Volume per atom and density of crystals of three elements

The entries in the table are the volume per atom and density of 14 crystals of three elements, computed with PET-OMAD-S in UPET. The mean atomic mass in the table is not a result of the calculations but follows directly from the chemical formula.

| crystal | structure | volume per atom (Å³) | mean atomic mass (u) | density (g/cm³) |
|---|---|---|---|---|
| Sc2BN3 | P6_3mc | 11.58 | 23.79 | 3.41 |
| TiBeB | P-6m2 | 9.57 | 22.56 | 3.91 |
| ZnSiAs2 | P3m1 | 21.68 | 60.83 | 4.66 |
| ZrTiO4 | P4/nbm | 10.39 | 33.85 | 5.41 |
| PtSnS4 | Imma | 21.86 | 73.67 | 5.60 |
| Cs2PtC2 | P-3m1 | 28.01 | 96.98 | 5.75 |
| CsW2Se6 | Fd-3m | 30.94 | 108.27 | 5.81 |
| GeSn2C | I2_12_12_1 | 20.94 | 80.52 | 6.38 |
| InCuO2 | I-42d | 13.60 | 52.59 | 6.42 |
| Ta3NbO10 | Pmm2 | 12.38 | 56.84 | 7.62 |
| Hg3Te2Se | I-4m2 | 32.66 | 155.99 | 7.93 |
| ZrMo2N3 | P6_322 | 10.51 | 54.19 | 8.56 |
| CuPtSn2 | Pnnm | 19.16 | 124.01 | 10.75 |
| AgAuHg2 | Pmm2 | 18.69 | 176.50 | 15.69 |

On the whole, the mean atomic mass is higher where the volume per atom is larger. PtSnS4 and AgAuHg2 show that the rule can fail. The volume per atom is larger for PtSnS4 (21.86 Å³) than for AgAuHg2 (18.69 Å³), whereas the mean atomic mass is lower for PtSnS4 (73.67 u) than for AgAuHg2 (176.50 u). The largest volume per atom in the table belongs to Hg3Te2Se (32.66 Å³), the smallest to TiBeB (9.57 Å³). If we separate the 3 crystals that contain oxygen from the others, their mean volume per atom is 12.12 Å³ against 20.51 Å³.